Below are 6 tin vacancies in crystals that contain selenium with their maximum shift of a host atom and gap between filled and empty levels, as calculated using the unnamed plane-wave code with r2SCAN.

| crystal | crystal structure | defect | max. shift of a host atom (Å) | gap between filled and empty levels (eV) |
|---|---|---|---|---|
| ZrPtSn2Se4S4 | – | Sn vacancy, sheet, cell of 35 atoms | 1.1 | 0.73 |
| Sn3Te2Se | P-3m1 | Sn vacancy (next to 6 Te), cell of 23 atoms | 0.2 | 0.00 |
| SnPb3Se4 | Pm-3m | Sn vacancy, cell of 31 atoms | 0.2 | 0.00 |
| MgSn2Pb2Se5 | Imm2 | Sn vacancy (site 2 of 2), cell of 29 atoms | 0.3 | 0.03 |
| Sn3Pb3Se5S | P3m1 | Sn vacancy (site 2 of 3), cell of 35 atoms | 0.3 | 0.00 |
| TiSn3SeS7 | – | Sn vacancy (next to 5 S and 1 Se), sheet, cell of 35 atoms | 1.2 | 0.48 |

By and large, gap between filled and empty levels increases along with maximum shift of a host atom across these crystals. Compare the Sn vacancy in TiSn3SeS7 with the Sn vacancy in ZrPtSn2Se4S4. The maximum shift of a host atom of the Sn vacancy in TiSn3SeS7 is larger (1.2 Å against 1.1 Å), yet its gap between filled and empty levels (0.48 eV) is smaller than that of the Sn vacancy in ZrPtSn2Se4S4 (0.73 eV). Splitting the table, the 3 crystals that contain sulfur average 0.9 Å in maximum shift of a host atom, while the remaining ones average 0.2 Å.